## Results for crystals that contain sulfur: minimum direct gaps

Calculations with GLLB-SC, carried out in GPAW 26.7.0, provided the minimum direct gaps of the 10 crystals that contain sulfur given in the table. The crystal structures were relaxed beforehand with r2SCAN+D3(BJ). The column for the mean atomic mass contains no calculated results, since this quantity is determined by the formula.

```json
[
  {"crystal": "Bi2TeS2", "structure": "R-3m", "minimum direct gap (eV)": 2.35, "mean atomic mass (u)": 121.94},
  {"crystal": "WMoSe3S", "structure": "Cm", "minimum direct gap (eV)": 1.75, "mean atomic mass (u)": 91.46},
  {"crystal": "W3SeS5", "structure": "Cm", "minimum direct gap (eV)": 2.18, "mean atomic mass (u)": 87.87},
  {"crystal": "In2SeS", "structure": "Cm", "minimum direct gap (eV)": 2.26, "mean atomic mass (u)": 85.17},
  {"crystal": "SI", "structure": "Aea2", "minimum direct gap (eV)": 2.54, "mean atomic mass (u)": 79.48},
  {"crystal": "W2MoSeS5", "structure": "Cm", "minimum direct gap (eV)": 2.03, "mean atomic mass (u)": 78.10},
  {"crystal": "Pt2Sn2SeS7", "structure": "Cm", "minimum direct gap (eV)": 2.05, "mean atomic mass (u)": 77.58},
  {"crystal": "Sb2S3", "structure": "Pnma", "minimum direct gap (eV)": 2.31, "mean atomic mass (u)": 67.94},
  {"crystal": "TiS3", "structure": "P2_1/m", "minimum direct gap (eV)": 0.79, "mean atomic mass (u)": 36.01},
  {"crystal": "AlPS4", "structure": "I222", "minimum direct gap (eV)": 4.61, "mean atomic mass (u)": 31.03}
]
```

The minimum direct gap does not follow the mean atomic mass in any clear way for these crystals. The minimum direct gap ranges from 0.79 eV for TiS3 to 4.61 eV for AlPS4.